Band gap, lattice parameter c and volume per atom of crystals of space group I4_1md that contain sulfur

For 11 crystals of space group I4_1md that contain sulfur we calculated the band gap, lattice parameter c and volume per atom with PBEsol, running GPAW 26.7.0, and the results are summarised below. Note on the columns: the mean atomic mass is taken from the formula, not calculated.

<table>
<tr><th>crystal</th><th>band gap (eV)</th><th>c (Å)</th><th>mean atomic mass (u)</th><th>volume per atom (Å³)</th></tr>
<tr><td>TiS</td><td>0.00</td><td>11.1966</td><td>40.0</td><td>14.3</td></tr>
<tr><td>NbS</td><td>0.00</td><td>11.1746</td><td>62.5</td><td>15.1</td></tr>
<tr><td>TaS</td><td>0.00</td><td>11.0973</td><td>106.5</td><td>15.0</td></tr>
<tr><td>VS</td><td>0.00</td><td>10.7691</td><td>41.5</td><td>12.9</td></tr>
<tr><td>SnSeS</td><td>0.50</td><td>10.5856</td><td>76.6</td><td>24.7</td></tr>
<tr><td>In2TeS2</td><td>1.55</td><td>10.9238</td><td>84.3</td><td>30.8</td></tr>
<tr><td>MgAl2Se2S2</td><td>1.73</td><td>10.4772</td><td>42.9</td><td>20.3</td></tr>
<tr><td>B2TeS2</td><td>1.74</td><td>8.6169</td><td>42.7</td><td>16.4</td></tr>
<tr><td>Ga2TeS2</td><td>2.00</td><td>10.1569</td><td>66.2</td><td>25.4</td></tr>
<tr><td>Ga2S3</td><td>2.45</td><td>10.6335</td><td>47.1</td><td>24.3</td></tr>
<tr><td>Al2TeS2</td><td>2.55</td><td>10.0682</td><td>49.1</td><td>24.9</td></tr>
</table>

In most cases a crystal with a larger lattice parameter c has a smaller band gap. Compare Ga2S3 and MgAl2Se2S2: 10.6335 Å against 10.4772 Å for the lattice parameter c, but 2.45 eV against 1.73 eV for the band gap, so the band gap of Ga2S3 is larger despite its larger lattice parameter c. Averaged over the 4 crystals that contain tellurium, the band gap is 1.96 eV. For the others it is 0.67 eV.